We calculated the density and mean nearest-neighbour distance for 15 crystals that contain nitrogen using SevenNet-0 in SevenNet 0.13.0, and the results are gathered in the table. The mean atomic mass column is derived from the formula and is not a computed property.

```
crystal,density (g/cm³),mean atomic mass (u),mean nearest-neighbour distance (Å)
TaN (zinc blende),12.0,97.48,2.0621
HfTiN (Cmmm),9.5,80.12,2.1466
ZrTaCN (R3m),10.5,74.55,2.2424
ScZr3HfAlN2 (P3m1),6.5,69.01,2.4613
HfVCN (I-4m2),9.9,63.86,2.1406
TaNb5N6 (P-62m),9.2,60.79,2.1957
GeSnN2 (P2_1/c),5.4,54.84,1.9273
Al2Ga3InN6 (Cm),5.3,38.50,1.9414
Al5In3N8 (Pm),4.9,36.96,1.9557
Al2Ga4PN5 (P3m1),4.8,36.16,1.9802
Ca2ZnN2 (I4/mmm),3.5,34.71,2.0558
Li2Nb2N3F3 (C2),4.1,29.87,1.9151
ZnN2O6 (Pa-3),2.8,21.04,1.3639
ScB2N3 (C2/m),3.3,18.10,1.5719
BeSiN2 (I-42d),3.2,16.28,1.7597
```

At 12.0 g/cm³, TaN tops the table in density, while ZnN2O6 sits at the bottom with 2.8 g/cm³. By and large, the density and the mean atomic mass rise together here: where the density is higher, the mean atomic mass is usually higher too. Compare ZrTaCN with HfTiN. The density is 10.5 g/cm³ for ZrTaCN and 9.5 g/cm³ for HfTiN, so ZrTaCN has the higher density. Even so, its mean atomic mass is lower: 74.55 u against 80.12 u. Why is HfTiN less dense than ZrTaCN despite its heavier atoms? Its atoms occupy more space, 13.974 Å³ compared with 11.833 Å³, and density is just mean atomic mass over volume per atom. Averaged over the 3 crystals that contain tantalum, the density is 10.6 g/cm³, compared with 5.3 g/cm³ for the rest.